### Calculated density and mean nearest-neighbour distance of crystals that contain carbon

For 9 crystals that contain carbon, the density and mean nearest-neighbour distance were calculated with PBE, using Quantum ESPRESSO, and are collected in the table. The mean atomic mass is not a calculated result. It follows directly from the chemical formula.

| crystal | density (g/cm³) | mean atomic mass (u) | mean nearest-neighbour distance (Å) |
|---|---|---|---|
| KCaCO3F (P-6m2) | 2.54 | 22.6 | 1.782 |
| MnCO3 (R-3c) | 3.63 | 23.0 | 1.479 |
| Ba6TeCN2 (P-6m2) | 5.25 | 99.2 | 2.870 |
| HfTi6C7 (R-3m) | 6.20 | 39.3 | 2.185 |
| Zr4CN3 (R-3m) | 7.03 | 52.4 | 2.302 |
| Sr2Hg2TeC (P-6) | 7.25 | 119.3 | 2.905 |
| TaC (R3m) | 11.38 | 96.5 | 2.085 |
| Ta5WC6 (Cmmm) | 14.51 | 96.7 | 2.222 |
| In2Pt10CS (Pmmm) | 16.77 | 158.9 | 2.495 |

At the top of the range in mean nearest-neighbour distance stands Sr2Hg2TeC with 2.905 Å. At the bottom stands MnCO3 with 1.479 Å. Where the mean nearest-neighbour distance is larger, the mean atomic mass is usually higher too. One exception is given by KCaCO3F and MnCO3, with values of mean nearest-neighbour distance of 1.782 Å and 1.479 Å and values of mean atomic mass of 22.6 u and 23.0 u. Here the crystal with the larger mean nearest-neighbour distance, KCaCO3F, has the lower mean atomic mass. For HfTi6C7 and Ta5WC6, the values of mean nearest-neighbour distance lie close together (2.185 Å, 2.222 Å), whereas those of mean atomic mass do not (39.3 u, 96.7 u). Slightly too large volumes, and hence slightly too low densities, are usually given by PBE.